### Electron affinity, ionisation energy and band gap calculated for films that contain nitrogen

Listed below are 7 films that contain nitrogen together with their electron affinity, ionisation energy and band gap. These quantities were computed at the RPBE level, and VASP was used for all calculations. The structures used here were obtained from a preceding relaxation with PBE.

| crystal | crystal structure | film | electron affinity (eV) | ionisation energy (eV) | band gap (eV) |
|---|---|---|---|---|---|
| BeSiN2(110) | I-42d | 10.1 Å | 3.5 | 5.98 | 2.435 |
| Si3N4(0001) | P6_3/m | 5.9 Å | 3.8 | 6.02 | 2.268 |
| ScInN2(11-20) | – | 7 Å, Sc at the surface | 3.1 | 4.44 | 1.347 |
| YScIn2N4(11-20) | – | 7 Å, Y at the surface | 2.8 | 3.99 | 1.187 |
| Sc4AlInN6(010) | Cmmm | 6.7 Å | 2.5 | 3.52 | 1.015 |
| InN(110) | zinc blende | 7.1 Å | 4.5 | 5.10 | 0.637 |
| ScN(110) | rock salt | 9.6 Å | 2.7 | 3.25 | 0.526 |

A higher ionisation energy is generally accompanied by a larger band gap, although the trend is not strict. Contrary to this tendency, InN(110) has a higher ionisation energy than YScIn2N4(11-20) (5.10 eV against 3.99 eV), while its band gap is smaller (0.637 eV against 1.187 eV).